These are calculated values, not measured ones: mean nearest-neighbour distance and lattice parameter b for 17 crystals of space group Pm that contain silicon, computed with PBE using SIESTA.

| crystal | mean nearest-neighbour distance (Å) | b (Å) |
|---|---|---|
| VPt7Si5Ge3 | 2.48 | 3.608 |
| Co2Ni2SiGe3 | 2.34 | 3.323 |
| Si7C | 2.16 | 3.657 |
| HfTi3Si3Ge | 2.55 | 3.716 |
| Ti5Pd3Si8 | 2.48 | 3.736 |
| Hf3NiSi4 | 2.49 | 3.792 |
| NiPdSi2 | 2.36 | 3.326 |
| NiPtIr2Si4 | 2.40 | 3.515 |
| Zr3NiSi4 | 2.51 | 3.810 |
| Ni2Ir2SiGe3 | 2.41 | 3.482 |
| Zr4CoNi3Si4 | 2.48 | 3.820 |
| NiPdPt2Si4 | 2.40 | 3.538 |
| V2NiPtSi4 | 2.39 | 3.246 |
| Ti3NiSi4 | 2.45 | 3.897 |
| Zr3TaSi4 | 2.58 | 3.787 |
| CoNiSiGe | 2.32 | 3.200 |
| PdPt3Si4 | 2.46 | 3.591 |

Ti3NiSi4 has the largest lattice parameter b in the table at 3.897 Å, and CoNiSiGe the smallest lattice parameter b at 3.200 Å. There is a tendency for the mean nearest-neighbour distance to be larger where the lattice parameter b is larger.

Ti3NiSi4 has a larger lattice parameter b than HfTi3Si3Ge (3.897 Å vs. 3.716 Å), yet the mean nearest-neighbour distance of Ti3NiSi4 is smaller: 2.45 Å vs. 2.55 Å. A further exception is Si7C compared with Ni2Ir2SiGe3. Its lattice parameter b is larger (3.657 Å vs. 3.482 Å), while its mean nearest-neighbour distance is smaller (2.16 Å vs. 2.41 Å). For Ti3NiSi4 3.897 Å, Zr3NiSi4 3.810 Å, Hf3NiSi4 3.792 Å, where only one element moves down the group, the lattice parameter b goes down each time. For the 3 crystals that contain zirconium, the mean lattice parameter b comes to 3.806 Å, compared with 3.545 Å for all other entries.